## A table of densities of states near the Fermi level for crystals of space group Pmm2 that contain oxygen

We calculated the densities of states near the Fermi level of 11 crystals of space group Pmm2 that contain oxygen with r2SCAN in VASP 6.6.1 and list the results below. The calculations rest on structures relaxed earlier with PBEsol. Unlike the other columns, the mean atomic mass comes from the formula, not from the calculations.

```
crystal    mean atomic mass (u)  DOS within 0.2 eV of the Fermi level (states/eV per atom)
TiNbPb2O6                 65.12                                                      0.236
KVSO                      34.52                                                      0.262
InCuSn2O6                 51.18                                                      0.188
WSeO6                     44.85                                                      0.314
CsTiSeO                   68.94                                                      0.159
KVTeO                     58.41                                                      0.267
TiAlSb2O6                 41.44                                                      0.125
K2NbBiO6                  47.61                                                      0.209
CaO3                      22.02                                                      0.196
CrWO6                     41.48                                                      0.160
GaCuSn2O6                 46.67                                                      0.139
```

No crystal in the table exceeds WSeO6 in density of states near the Fermi level, at 0.314 states/eV per atom, and none falls below TiAlSb2O6, at 0.125 states/eV per atom. The density of states near the Fermi level and the mean atomic mass show no clear relation in this table. The density of states near the Fermi level is 0.159 states/eV per atom for CsTiSeO and 0.160 states/eV per atom for CrWO6, nearly equal, whereas the mean atomic mass is clearly different at 68.94 u and 41.48 u respectively. Of the crystals listed, 3 contain potassium. Their density of states near the Fermi level averages 0.246 states/eV per atom, that of the others 0.190 states/eV per atom.